Below are the mean nearest-neighbour distance and minimum optical phonon frequency of 6 crystals of space group Fd-3m. Every value was computed with CHGNet 0.3.0 using the chgnet package.

| crystal | mean nearest-neighbour distance (Å) | min. optical phonon at Γ (cm⁻¹) |
|---|---|---|
| Co3O4 | 1.94 | 121.08 |
| SnS2 | 2.60 | 65.02 |
| Ir | 2.70 | -92.48 |
| Ru3O4 | 2.01 | -99.11 |
| Cu | 2.50 | -101.16 |
| Co | 2.43 | -171.70 |

There is no clear trend linking the minimum optical phonon frequency to the mean nearest-neighbour distance in this set. Of all the entries, Ir comes out with the largest mean nearest-neighbour distance (2.70 Å) and Co3O4 with the smallest mean nearest-neighbour distance (1.94 Å).

In the table below, any negative phonon frequency should be read as an imaginary one. Such a mode shows that the structure is not stable as it stands.